This entry collects mean nearest-neighbour distance and elastic constant C44 for 14 crystals with the fcc structure. None of the values is measured: I calculated all of them in UPET with PET-OMat-S.

```
crystal,mean nearest-neighbour distance (Å),C44 (GPa)
Fe,2.445,168.36
Sn,3.408,11.75
Bi,3.533,15.42
Sr,4.265,10.48
Tc,2.735,168.16
Ca,3.903,13.81
La,3.728,15.27
Sb,3.384,4.59
Zr,3.201,37.25
Al,2.853,31.21
Pt,2.806,79.71
Ag,2.934,33.95
Ni,2.478,128.35
Ge,3.012,37.81
```

Where one crystal has a larger mean nearest-neighbour distance than another, its elastic constant C44 is usually lower. The elastic constant C44 of Ca is higher than that of Sb (13.81 GPa against 4.59 GPa), even though Ca has the larger mean nearest-neighbour distance (3.903 Å against 3.384 Å). Of the crystals listed, Sr has the largest mean nearest-neighbour distance, 4.265 Å, and Fe the smallest, 2.445 Å.